Below are ionisation energy, electron affinity and minimum direct gap of 13 films with (100) faces. All values were calculated with PBE0@PBE using GPAW 26.7.0. Geometry relaxation was done separately, with PBEsol.

| crystal | crystal structure | film | ionisation energy (eV) | electron affinity (eV) | minimum direct gap (eV) |
|---|---|---|---|---|---|
| HfO2(100) | I4_1/amd | 7.9 Å | 8.334 | 1.54 | 7.18 |
| ZrO2(100) | P4_2/nmc | 5.4 Å | 6.272 | 1.13 | 5.15 |
| Li3Al2GaO6(100) | C2/m | 4.3 Å | 6.240 | 1.58 | 4.66 |
| K2PtH4(100) | I4/mmm | 11.4 Å | 6.316 | 1.76 | 4.63 |
| SnSiO4(100) | Pmn2_1 | 5.9 Å | 9.287 | 5.43 | 3.88 |
| Al4N3F3(100) | C2 | 16.2 Å | 6.119 | 2.40 | 3.78 |
| Y2Si3N4O3(100) | P-42_1m | 11.4 Å | 5.775 | 2.15 | 3.65 |
| MgZn2Te2Se(100) | Imm2 | 6.4 Å | 6.267 | 3.02 | 3.51 |
| BaLiTeF(100) | P4/nmm | 6.7 Å | 4.752 | 1.71 | 3.04 |
| In2TeS(100) | Pmn2_1 | 8.4 Å | 6.050 | 3.97 | 2.36 |
| SiGe(100) | C2/m | 12.8 Å, H-capped | 5.212 | 3.09 | 2.18 |
| GaInTeS(100) | Pmn2_1 | 4.1 Å | 5.994 | 4.33 | 2.02 |
| Al3In2As5(100) | Imm2 | 6.2 Å | 5.934 | 4.38 | 1.77 |

As a rule, the entries with larger minimum direct gaps also show higher ionisation energies. Compare ZrO2(100) with SnSiO4(100): minimum direct gap 5.15 eV and 3.88 eV, ionisation energy 6.272 eV and 9.287 eV. Here the larger minimum direct gap comes with the lower ionisation energy. Another case is Y2Si3N4O3(100) against In2TeS(100). The minimum direct gap is 3.65 eV for Y2Si3N4O3(100) and 2.36 eV for In2TeS(100), so Y2Si3N4O3(100) has the larger minimum direct gap. Its ionisation energy, however, is lower, at 5.775 eV compared with 6.050 eV for In2TeS(100). The 5 crystals that contain oxygen have a mean ionisation energy of 7.182 eV, the others one of 5.830 eV.